The table lists 16 crystals of space group P-6m2 with their minimum direct gaps, calculated with LDA in GPAW 26.7.0 with local orbitals. Geometries: relaxed earlier with rev-vdW-DF2. The column of mean atomic mass was obtained from the formula alone.

<table>
<tr><th>crystal</th><th>minimum direct gap (eV)</th><th>mean atomic mass (u)</th></tr>
<tr><td>In2AsBr</td><td>0.2</td><td>96.1</td></tr>
<tr><td>B2AsN</td><td>0.5</td><td>27.6</td></tr>
<tr><td>SiC</td><td>1.7</td><td>20.0</td></tr>
<tr><td>ZnCdSeS</td><td>1.0</td><td>72.2</td></tr>
<tr><td>WMoTe4</td><td>0.9</td><td>131.7</td></tr>
<tr><td>W3MoS8</td><td>1.5</td><td>75.3</td></tr>
<tr><td>ZnSnSe2</td><td>0.4</td><td>85.5</td></tr>
<tr><td>Ga2NCl</td><td>0.6</td><td>47.2</td></tr>
<tr><td>In2PBr</td><td>0.5</td><td>85.1</td></tr>
<tr><td>MgGeTeSe</td><td>0.9</td><td>75.9</td></tr>
<tr><td>BN</td><td>4.2</td><td>12.4</td></tr>
<tr><td>Mo2Te3Se</td><td>0.5</td><td>108.9</td></tr>
<tr><td>B2PN</td><td>0.5</td><td>16.7</td></tr>
<tr><td>W3MoTe8</td><td>0.9</td><td>139.0</td></tr>
<tr><td>W3MoSe8</td><td>1.2</td><td>106.6</td></tr>
<tr><td>BP</td><td>0.8</td><td>20.9</td></tr>
</table>

- The minimum direct gap ranges from 0.2 eV for In2AsBr to 4.2 eV for BN.
- Sorting by the mean atomic mass gives no clear ordering of the minimum direct gap.
- W3MoS8 1.5 eV, W3MoSe8 1.2 eV, W3MoTe8 0.9 eV: one element moves down its group of the periodic table, and the minimum direct gap decreases each time.